This table holds surface energy and mean nearest-neighbour distance of 12 films that contain germanium, all worked out by calculation in the chgnet package with CHGNet 0.3.0.

| crystal | crystal structure | film | surface energy (J/m²) | mean nearest-neighbour distance (Å) |
|---|---|---|---|---|
| GeC(11-20) | R-3m | 6.5 Å | 0.40 | 1.73 |
| Si4GePb(11-20) | P3m1 | 6.1 Å | 0.46 | 2.41 |
| Ta3SiGe5(001) | C2 | 6.8 Å | 0.75 | 2.67 |
| TaGe2(0001) | P6_222 | 11.4 Å | 0.75 | 2.67 |
| ThRu2Ge2(100) | I4/mmm | 4.2 Å | 0.89 | 2.57 |
| FeGe(10-10) | P6/mmm | 14.3 Å | 1.01 | 2.42 |
| NbGe2(0001) | P6_222 | 9.1 Å | 0.70 | 2.68 |
| CaMn2Ge2(100) | I4/mmm | 3.9 Å | 0.91 | 2.61 |
| MnRh2Ge(110) | Heusler | 4.3 Å | 0.83 | 2.52 |
| HfGe2(010) | Cmcm | 22.1 Å | 0.65 | 2.70 |
| Si2GeC(11-20) | R3m | 5.0 Å | 0.78 | 1.98 |
| LaCo2Ge2(101) | I4/mmm | 11.4 Å | 0.91 | 2.46 |

FeGe(10-10) has the highest surface energy in the table, at 1.01 J/m², and GeC(11-20) the lowest, at 0.40 J/m². The mean nearest-neighbour distance and the surface energy appear unrelated across this table.